We take 7 films with (100) faces that contain lead and compare their mean nearest-neighbour distance and surface energy, calculated with SevenNet-0 using SevenNet 0.13.0.

\begin{tabular}{lrrrr}
\hline
crystal & crystal structure & film & mean nearest-neighbour distance (Å) & surface energy (J/m²) \\
\hline
Sn4PbTe4Se(100) & I4/mmm & 8.8 Å & 2.966 & 0.175 \\
MgPb(100) & Pmma & 8.0 Å & 3.242 & 0.300 \\
SnPbSe2(100) & P4/nmm & 6.5 Å & 2.787 & 0.341 \\
BaMg2Pb2(100) & P4/nmm & 4.9 Å & 3.107 & 0.401 \\
CaTiBePb2(100) & P4/nmm & 6.7 Å & 2.656 & 0.550 \\
SrNb2PbO6(100) & I-42m & 8.6 Å & 2.101 & 0.706 \\
Sn3PbO8(100) & Cmmm & 6.8 Å & 2.049 & 0.750 \\
\hline
\end{tabular}

MgPb(100) has the largest mean nearest-neighbour distance in the table, 3.242 Å, while Sn3PbO8(100) has the smallest, 2.049 Å. As the surface energy goes up, the mean nearest-neighbour distance mostly goes down. Compare MgPb(100) and Sn4PbTe4Se(100). The surface energy of MgPb(100) is higher (0.300 J/m² against 0.175 J/m²), but its mean nearest-neighbour distance is larger (3.242 Å against 2.966 Å).